## Calculated lattice parameter c, volume per atom, formation energy and density of states near the Fermi level for crystals of space group Pmmn

This brief collects calculated values of lattice parameter c, volume per atom, formation energy and density of states near the Fermi level for 8 crystals of space group Pmmn. All calculations were done with r2SCAN+SOC in the unnamed plane-wave code.

| crystal | c (Å) | volume per atom (Å³) | formation energy (eV/atom) | DOS within 0.2 eV of the Fermi level (states/eV per atom) |
|---|---|---|---|---|
| Hf2CN | 6.4967 | 12.027 | -1.59 | 0.18 |
| Zr2CN | 6.5925 | 12.577 | -1.56 | 0.21 |
| AgAu | 5.0399 | 17.318 | -0.06 | 0.25 |
| Ti2CN | 6.0660 | 9.792 | -1.54 | 0.28 |
| CuAg | 4.7366 | 14.557 | 0.14 | 0.28 |
| Nb2CN | 6.3370 | 11.048 | -0.93 | 0.39 |
| AgPt | 4.8727 | 16.189 | -0.02 | 0.39 |
| AgPd | 4.8584 | 16.036 | -0.05 | 0.49 |

The lattice parameter c ranges from 4.7366 Å for CuAg to 6.5925 Å for Zr2CN. As a rule, the formation energy is lower where the lattice parameter c is larger, though the trend is not strict. The trend does not hold for Zr2CN and Hf2CN. Although Zr2CN has a larger lattice parameter c (6.5925 Å versus 6.4967 Å), its formation energy is higher, at -1.56 eV/atom compared with -1.59 eV/atom. Consider Ti2CN 6.0660 Å, Zr2CN 6.5925 Å, Hf2CN 6.4967 Å. A single element moves down its group, yet the lattice parameter c does not change in one direction only.